**Mean nearest-neighbour distance and density of crystals that contain germanium**

We calculated the mean nearest-neighbour distance and density of 10 crystals that contain germanium with LDA, using CP2K 2026.2. The results are shown in the table below. The mean atomic mass is not a result of the calculations. It follows directly from the chemical formula.

| crystal | mean nearest-neighbour distance (Å) | density (g/cm³) | mean atomic mass (u) |
|---|---|---|---|
| Si4GeC3 (P-43m) | 1.9735 | 3.74 | 28 |
| GeO2 (I4_1/amd) | 1.8499 | 5.72 | 35 |
| Si7Ge4C (Cm) | 2.2082 | 3.76 | 42 |
| GeS2 (P6_3/mmc) | 2.4828 | 4.35 | 46 |
| SiGe (rock salt) | 2.5718 | 4.92 | 50 |
| SnGeSiC (R3m) | 2.0710 | 5.43 | 58 |
| TiVGe4 (F222) | 2.5509 | 7.44 | 65 |
| SiGeSn2 (Pmm2) | 2.5185 | 5.31 | 85 |
| GeTe (wurtzite) | 2.7963 | 5.17 | 100 |
| Ga2GeTe4 (R3m) | 2.7596 | 6.64 | 103 |

Comparing any two crystals in the table, the one with the larger mean nearest-neighbour distance will usually have the higher mean atomic mass too. This is a general pattern rather than a rule without exceptions. We can see an exception when we compare GeS2 with SnGeSiC. GeS2 has the larger mean nearest-neighbour distance (2.4828 Å against 2.0710 Å), and yet its mean atomic mass of 46 u is lower than the 58 u of SnGeSiC. Likewise, SiGe and SiGeSn2 do not fit the tendency. The mean nearest-neighbour distance of SiGe (2.5718 Å) is larger than that of SiGeSn2 (2.5185 Å), while the mean atomic mass of SiGe (50 u) is lower than the mean atomic mass of SiGeSn2 (85 u). The crystal with the largest mean nearest-neighbour distance is GeTe (2.7963 Å), and the one with the smallest mean nearest-neighbour distance is GeO2 (1.8499 Å). GeS2 and SiGeSn2 have nearly the same mean nearest-neighbour distance, 2.4828 Å and 2.5185 Å, but their mean atomic mass differs clearly: 46 u against 85 u.